This exercise uses calculated data for 9 crystals of space group I4/mmm that contain ruthenium. The table gives density and lattice parameter a, obtained with AM05 in VASP 6.6.1.

\begin{tabular}{lrr}
\hline
crystal & density (g/cm³) & a (Å) \\
\hline
ThGa2Ru2 & 10.7 & 4.3908 \\
Ta2PtRu & 17.5 & 4.0289 \\
ThRu2Pb2 & 12.7 & 4.5344 \\
ThRu2Si2 & 9.7 & 4.1719 \\
Ta2CuRu & 14.7 & 3.9720 \\
Ti3Ru4 & 9.2 & 3.0356 \\
ThRu2Sn2 & 10.6 & 4.4759 \\
AgRu3 & 12.2 & 3.7664 \\
ThRu2Ge2 & 10.8 & 4.2453 \\
\hline
\end{tabular}

Does the density follow the lattice parameter a? For these crystals, no clear pattern emerges. In the series ThRu2Si2 9.7 g/cm³, ThRu2Ge2 10.8 g/cm³, ThRu2Sn2 10.6 g/cm³, ThRu2Pb2 12.7 g/cm³, one element steps down its group in the periodic table. The density changes direction along the way.